### Table of crystals that contain selenium with density, effective electron mass, minimum direct gap and formation energy

Here are 18 crystals that contain selenium with their density, effective electron mass, minimum direct gap and formation energy. These values come from r2SCAN calculations run in VASP.

| crystal | structure | density (g/cm³) | electron mass (mₑ) | minimum direct gap (eV) | formation energy (eV/atom) |
|---|---|---|---|---|---|
| Mg3Se2S | P-3m1 | 3.75 | 0.315 | 3.480 | −1.524 |
| Mg2PbSe2S | Cmc2_1 | 4.33 | 0.949 | 2.779 | −1.161 |
| ZnAlGaSe4 | I-4 | 4.68 | 0.194 | 2.532 | −0.880 |
| Zn3SeS2 | R3 | 4.56 | 0.177 | 2.364 | −0.926 |
| MgZn7Se2S6 | P3m1 | 4.18 | 0.187 | 2.163 | −1.020 |
| ZnAlAsSe | R3m | 4.49 | 0.143 | 2.003 | −0.739 |
| RbBSe3 | P2_1/c | 3.99 | 1.031 | 1.999 | −0.670 |
| Mg3Zn2Cd3Se8 | Pm | 4.64 | 0.147 | 1.787 | −1.032 |
| NaAsSe2 | R-3m | 4.62 | 0.167 | 1.525 | −0.583 |
| ZnCd5SeS5 | Cm | 4.81 | 0.150 | 1.524 | −0.805 |
| Lu3AsSe3 | R3m | 8.31 | 0.546 | 1.247 | −1.702 |
| Mg3Cd3Te5Se | P3m1 | 4.68 | 0.173 | 1.201 | −0.842 |
| HgPbSeS | Pmm2 | 6.61 | 0.250 | 1.189 | −0.289 |
| MgPb2Se2S | P3m1 | 6.84 | 0.270 | 1.091 | −0.910 |
| Cd5Te2Se2S | Imm2 | 5.47 | 0.095 | 0.928 | −0.664 |
| Sc2GeTe2Se2 | Imm2 | 5.13 | 0.484 | 0.716 | −1.116 |
| Cd4TeSeS2 | Pm | 5.25 | 0.120 | 0.710 | −0.695 |
| Cd4TeSe2S | P3m1 | 5.39 | 0.102 | 0.472 | −0.690 |

There is a general tendency for the density to be lower when the minimum direct gap is larger, but it is a tendency, not a strict rule. Lu3AsSe3 and Sc2GeTe2Se2 go against the trend. The minimum direct gap is larger for Lu3AsSe3 (1.247 eV versus 0.716 eV), but the density of Lu3AsSe3 (8.31 g/cm³) is higher than that of Sc2GeTe2Se2 (5.13 g/cm³). Another exception: ZnAlGaSe4 has a larger minimum direct gap than RbBSe3 (2.532 eV against 1.999 eV), but its density is higher, 4.68 g/cm³ compared with 3.99 g/cm³. The largest minimum direct gap in the table belongs to Mg3Se2S (3.480 eV). The smallest belongs to Cd4TeSe2S (0.472 eV).